**A table of minimum optical phonon frequency and maximum zone-centre phonon frequency without LO shift for crystals that contain lanthanum**

This table gives calculated values of minimum optical phonon frequency and maximum zone-centre phonon frequency without LO shift for 10 crystals that contain lanthanum. The calculations were done with SevenNet-0 in SevenNet. Unlike the other columns, the mean atomic mass is simply worked out from the formula of each crystal.

| crystal | min. optical phonon at Γ (cm⁻¹) | max. phonon at Γ, no LO shift (cm⁻¹) | mean atomic mass (u) |
|---|---|---|---|
| La4InCuO8 (C2/m) | -117 | 548.0 | 61.57 |
| La4SiO8 (C2/m) | -454 | 936.2 | 54.75 |
| LaSc2SbO6 (R32) | -129 | 646.6 | 44.66 |
| SrLiLaSn3O9 (P3m1) | -172 | 803.2 | 48.91 |
| LaFeGe (P-62m) | 54 | 289.9 | 89.13 |
| LaTiRuSnO6 (F-43m) | -200 | 738.2 | 50.26 |
| NaLaZr2O6 (I-42m) | -132 | 771.5 | 44.03 |
| La2LuAlO6 (P3m1) | -137 | 730.4 | 57.58 |
| La4GaCuO8 (C2/m) | -89 | 605.0 | 58.35 |
| La3ScO6 (P3m1) | -36 | 610.0 | 55.77 |

The minimum optical phonon frequency ranges from -454 cm⁻¹ for La4SiO8 up to 54 cm⁻¹ for LaFeGe. The minimum optical phonon frequency and the maximum zone-centre phonon frequency without LO shift tend to move in opposite directions in this table, although not without exception. Compared with La4InCuO8, La3ScO6 has the higher minimum optical phonon frequency (-36 cm⁻¹ against -117 cm⁻¹), yet its maximum zone-centre phonon frequency without LO shift of 610.0 cm⁻¹ is higher than the 548.0 cm⁻¹ of La4InCuO8. When a phonon frequency in this table is negative, it should be read as imaginary. A beginner can take this as a simple rule: an imaginary frequency means the structure is not stable in the form shown.